The following table gives calculated values for 9 crystals that contain lanthanum. The minimum optical phonon frequency, shear modulus and elastic constant C44 were computed with LDA, and all runs were performed with the unnamed code.

| crystal | structure | min. optical phonon at Γ (cm⁻¹) | shear modulus (GPa) | C44 (GPa) |
|---|---|---|---|---|
| LaYAl2O6 | P4/mmm | -67 | 150.8 | 163.0 |
| BaLaZr2O6 | Fm-3m | -184 | 58.3 | 31.3 |
| BaLaTi2O6 | Fm-3m | -109 | 112.6 | 103.3 |
| La2MnFeO6 | Fm-3m | -125 | 102.7 | 93.2 |
| La2MnCoO6 | Fm-3m | -141 | 109.6 | 100.2 |
| LaCo2Ge | R-3m | 80 | 42.1 | 23.3 |
| LaScAl2O6 | P4/mmm | -251 | 135.0 | 130.2 |
| LaAl2BiO6 | P4/mmm | -113 | 140.1 | 158.1 |
| LaLuAl2O6 | P4/mmm | -102 | 147.8 | 157.1 |

Within this set of crystals, the minimum optical phonon frequency gives no reliable indication of the shear modulus. Among all entries, the minimum optical phonon frequency is highest for LaCo2Ge, with 80 cm⁻¹, and lowest for LaScAl2O6, with -251 cm⁻¹. Where a phonon frequency in the table is listed as negative, the frequency is in fact imaginary. This means that the crystal is not stable in the structure considered.